Computed volume per atom, density and net spin moment per atom for a set of crystals of space group P4/mmm that contain oxygen

For 7 crystals of space group P4/mmm that contain oxygen, we report the volume per atom, density and net spin moment per atom as obtained from calculations with PBEsol, run in VASP. The mean atomic mass is included for reference and comes from the formula, not from the calculations.

| crystal | volume per atom (Å³) | density (g/cm³) | mean atomic mass (u) | net moment per atom (μB) |
|---|---|---|---|---|
| YTiAl2O6 | 9.61 | 5.0 | 28.67 | 0.100 |
| BaVSO2 | 14.98 | 5.6 | 50.47 | 0.067 |
| EuZrSO2 | 17.20 | 5.9 | 61.45 | 1.397 |
| EuTiSO2 | 14.65 | 6.0 | 52.78 | 1.367 |
| La2VCoO6 | 11.09 | 7.2 | 48.37 | 0.191 |
| EuHfSO2 | 16.75 | 7.8 | 78.90 | 1.399 |
| Nd2HgSnO6 | 14.28 | 8.2 | 70.38 | 0.668 |

The net spin moment per atom is largest for EuHfSO2, with 1.399 μB, and smallest for BaVSO2, with 0.067 μB. In general, the net spin moment per atom follows the mean atomic mass: where the mean atomic mass is higher, the net spin moment per atom is usually larger too. Set against YTiAl2O6, BaVSO2 breaks the pattern: with 50.47 u its mean atomic mass is higher than the 28.67 u of YTiAl2O6, but with 0.067 μB its net spin moment per atom is smaller than the 0.100 μB of YTiAl2O6. The mean net spin moment per atom is 1.388 μB among the 3 crystals that contain europium and 0.257 μB among the rest.